### Calculated mean nearest-neighbour distance, maximum zone-centre phonon frequency without LO shift and density for crystals that contain oxygen

Here are 6 crystals that contain oxygen with their mean nearest-neighbour distance, maximum zone-centre phonon frequency without LO shift and density. The values come from PW91 calculations run in Quantum ESPRESSO. The mean atomic mass is taken from the formula, not from any of the calculations.

```
crystal         structure  mean atomic mass (u)  mean nearest-neighbour distance (Å)  max. phonon at Γ, no LO shift (cm⁻¹)  density (g/cm³)
TiO2             P4_2/mnm                  26.6                                 1.96                                 774.3            4.157
ZnO             rock salt                  40.7                                 2.16                                 211.5            6.685
CaSnO3   cubic perovskite                  41.4                                 2.20                                 713.0            5.132
GeSnO3   cubic perovskite                  47.9                                 2.19                                 724.7            5.983
SrSnO3   cubic perovskite                  50.9                                 2.22                                 658.8            6.107
BaSnO3   cubic perovskite                  60.8                                 2.26                                 572.5            6.928
```

There is a general tendency for the density to be lower where the maximum zone-centre phonon frequency without LO shift is higher, with some exceptions. One exception is GeSnO3 compared with CaSnO3: the maximum zone-centre phonon frequency without LO shift of GeSnO3 is higher (724.7 cm⁻¹ against 713.0 cm⁻¹), but its density is higher, at 5.983 g/cm³ against 5.132 g/cm³.

Of all the crystals listed, BaSnO3 has the highest density and TiO2 the lowest density: 6.928 g/cm³ and 4.157 g/cm³, respectively. Look at CaSnO3 5.132 g/cm³, SrSnO3 6.107 g/cm³, BaSnO3 6.928 g/cm³: one element changes down a group, and the density increases every time.

Volumes from PW91 are typically slightly too large, so the densities are slightly underestimated.